Here I collect 7 films with (11-20) faces and give their minimum direct gap and ionisation energy, each calculated with HSE06@PBE using GPAW. All structures come from an earlier relaxation with PBEsol.

\begin{tabular}{lrrrr}
\hline
crystal & crystal structure & film & minimum direct gap (eV) & ionisation energy (eV) \\
\hline
KYF4(11-20) & R-3m & 7.9 Å & 8.5 & 9.419 \\
MgZn3S4(11-20) & P3m1 & 7.7 Å & 4.0 & 7.054 \\
ZnS(11-20) & P6\_3mc & 5.7 Å & 3.9 & 6.975 \\
GaAlAs2(11-20) & R3m & 16.1 Å & 1.8 & 5.482 \\
ZnSiN2(11-20) & R3m & 6.1 Å & 2.9 & 6.642 \\
CdTe(11-20) & wurtzite & 9.2 Å & 2.4 & 5.818 \\
CdPbSeS(11-20) & R3m & 4.1 Å & 2.9 & 5.621 \\
\hline
\end{tabular}

As a tendency, the ionisation energy and the minimum direct gap rise together in this table. The tendency does not hold for CdTe(11-20) and CdPbSeS(11-20). The ionisation energy of CdTe(11-20) is 5.818 eV and that of CdPbSeS(11-20) is 5.621 eV, but the minimum direct gap of CdTe(11-20), 2.4 eV, is smaller than the 2.9 eV of CdPbSeS(11-20).